**Crystals of two elements: calculated effective electron mass and minimum direct gap**

We calculated the effective electron mass and minimum direct gap of 8 crystals of two elements with GLLB-SC, using GPAW, and the results are collected in the following table. Structural relaxation had been carried out beforehand using PBEsol.

```
crystal,structure,electron mass (mₑ),minimum direct gap (eV)
SiGe,I-4m2,0.3,0.927
InI,Cmcm,0.2,1.682
Li3Sb,P6_3/mmc,0.3,2.703
Al2Se3,R3,0.2,2.810
TlCl,rock salt,0.4,4.062
SiC,zinc blende,0.3,5.607
SiO2,Fddd,0.6,9.803
LiCl,rock salt,0.5,10.630
```

There is a tendency for the effective electron mass to increase along with the minimum direct gap: crystals with a larger minimum direct gap mostly have a larger effective electron mass. Not all crystals follow this pattern. The minimum direct gap is larger for Al2Se3 (2.810 eV) than for SiGe (0.927 eV), whereas the effective electron mass of Al2Se3 (0.2 mₑ) is smaller than that of SiGe (0.3 mₑ).